**Calculated minimum direct gaps: crystals that contain potassium**

Calculated minimum direct gaps are given here for 17 crystals that contain potassium. The method is HSE06@PBE, and the program is GPAW. Relaxation of the structures was done separately, with PBEsol. The column of mean atomic mass needs no calculation. The formula fixes it.

```
crystal,structure,minimum direct gap (eV),mean atomic mass (u)
K2SiF6,Fm-3m,9.803,24
K2NaAlF6,Fm-3m,9.414,24
K2MgCl4,I4/mmm,6.608,35
KAlSiO4,P6_3,6.413,23
KZn2BCl2O3,R32,6.113,33
KLiMoO4,Cm,5.878,29
KHf2BiO6,Amm2,5.410,70
KTlCl2,P-3m1,4.581,79
K4SnO4,P-43m,4.287,38
K3TaNb2O9,P4/mmm,3.917,42
KInBrCl,P4mm,3.671,67
KLaSn2O6,I-42m,3.367,51
KAuCl4,P2_1/c,2.737,63
KSe3Cl,R3m,1.960,62
KNa2Sb,Heusler,1.448,52
K2PtI6,P4/mnc,1.432,115
K2TlSbBr6,Fm-3m,1.152,88
```

- The table shows a tendency. As the mean atomic mass grows, the minimum direct gap mostly falls.
- The tendency fails for KHf2BiO6 and KLaSn2O6. The mean atomic mass is 70 u for KHf2BiO6 and 51 u for KLaSn2O6. The minimum direct gap is 5.410 eV for KHf2BiO6 and 3.367 eV for KLaSn2O6, so that of KHf2BiO6 is larger.
- The tendency also fails for KTlCl2 and KNa2Sb. KTlCl2 has the higher mean atomic mass, with 79 u compared with 52 u. Its minimum direct gap of 4.581 eV is nonetheless larger than the value of 1.448 eV for KNa2Sb.
- At 9.803 eV, K2SiF6 has the largest minimum direct gap in the table. At the other end stands K2TlSbBr6, with 1.152 eV.